Table of maximum zone-centre phonon frequency without LO shift, formation energy and minimum optical phonon frequency for crystals of three elements

Scope: 8 crystals of three elements. Quantities: maximum zone-centre phonon frequency without LO shift, formation energy and minimum optical phonon frequency. Method: HSE06, run in the unnamed plane-wave code. The mean atomic mass is given for reference. It comes from the formula, not from the calculations.

```
crystal            mean atomic mass (u)  max. phonon at Γ, no LO shift (cm⁻¹)  formation energy (eV/atom)  min. optical phonon at Γ (cm⁻¹)
BaNiIr2 (R3m)                       145                                   235                      -0.089                             45.1
SrIrAs (P6_3/mmc)                   118                                   244                      -0.741                             49.8
Nb5Co4W (P4/mmm)                     88                                   253                       0.306                             32.8
TiTa2N (P4/nmm)                     106                                   678                      -0.848                             74.1
Hf2GaC (P6_3/mmc)                   110                                   615                      -0.865                             53.4
Al2PtIr (Heusler)                   110                                   322                      -1.026                             99.5
W3Mo2C5 (P-6m2)                      80                                   767                      -0.203                            104.1
TaWGe (P4/nmm)                      146                                   269                      -0.077                             79.3
```

Most crystals with a higher maximum zone-centre phonon frequency without LO shift also show a higher minimum optical phonon frequency. One exception is TiTa2N against Al2PtIr: TiTa2N has the higher maximum zone-centre phonon frequency without LO shift (678 cm⁻¹ against 322 cm⁻¹), yet its minimum optical phonon frequency is lower (74.1 cm⁻¹ against 99.5 cm⁻¹). The extremes of minimum optical phonon frequency are 104.1 cm⁻¹ for W3Mo2C5 and 32.8 cm⁻¹ for Nb5Co4W.